Calculated change in volume per atom and distance to the site's neighbours for point defects in crystals that contain zirconium

This entry collects change in volume per atom and distance to the site's neighbours of 9 point defects in crystals that contain zirconium, each obtained with r2SCAN in VASP.

| crystal | crystal structure | defect | change in volume (%) | mean distance to neighbours (Å) |
|---|---|---|---|---|
| Zr3Sn | Pm-3n | 12.5% Ge | -1.10 | 3.076 |
| Zr2HfN3 | Immm | 16.7% C | 1.45 | 2.264 |
| ZrRuP | P-62m | As-doped, cell of 27 atoms | 0.86 | 2.697 |
| ZrTi5N6 | P-3m1 | 5.56% B | 1.06 | 2.198 |
| Li2ZrTeO6 | R3 | V-doped, cell of 40 atoms | -0.76 | 1.895 |
| Zr4HfN5 | I4/mmm | 25% Ti | -3.53 | 2.238 |
| Zr2Ti3N5 | I4/mmm | 20% C | 1.72 | 2.245 |
| Zr2Fe | I4/mcm | 25% Mn | 0.31 | 2.738 |
| ZrGa2 | Cmmm | 12.5% Hf | -0.40 | 2.935 |

Among these crystals, the largest distance to the site's neighbours belongs to Zr3Sn with 12.5% Ge and the smallest distance to the site's neighbours to V-doped Li2ZrTeO6. Sorting by change in volume per atom does not bring the distances to the site's neighbours into any clear order. The 4 crystals that contain nitrogen have a mean distance to the site's neighbours of 2.236 Å, the others one of 2.668 Å.